Work function, surface energy and mean nearest-neighbour distance of films that contain tin

VASP 6.6.1 calculations at the PBEsol level gave the work function, surface energy and mean nearest-neighbour distance of the 11 films that contain tin listed here.

```
crystal	crystal structure	film	work function (eV)	surface energy (J/m²)	mean nearest-neighbour distance (Å)
InSn(010)	C2/m	4.9 Å	4.189	0.489	3.1661
SnSb(100)	I-4m2	8.9 Å	4.354	0.390	2.9966
Na6ZnSn2(010)	C2/m	10.9 Å	3.232	0.396	2.9160
PtSn2(111)	fluorite	7.4 Å	4.299	0.647	2.7692
SiSn(11-20)	NiAs type	3.8 Å	4.795	0.640	2.7245
AgPd2Sn2(11-20)	P3m1	4.4 Å	4.627	0.948	2.7046
InPtSn(010)	Pmmn	4.5 Å	4.426	0.888	2.7000
NiAg2Sn(100)	P4/nmm	6.3 Å	4.558	1.144	2.6361
Ni2AgSn(110)	Heusler	6.5 Å	4.739	1.350	2.5816
Mn3Sn(0001)	P6_3/mmc	8.5 Å	4.513	1.904	2.5157
Ru2SnSeS2(010)	Pc	6.0 Å	4.550	1.158	2.3145
```

Mean nearest-neighbour distance and surface energy mostly move in opposite directions here. InSn(010) runs against this: its mean nearest-neighbour distance is larger than that of SnSb(100) (3.1661 Å against 2.9966 Å), but its surface energy is higher (0.489 J/m² against 0.390 J/m²). The surface energy ranges from 0.390 J/m² for SnSb(100) to 1.904 J/m² for Mn3Sn(0001).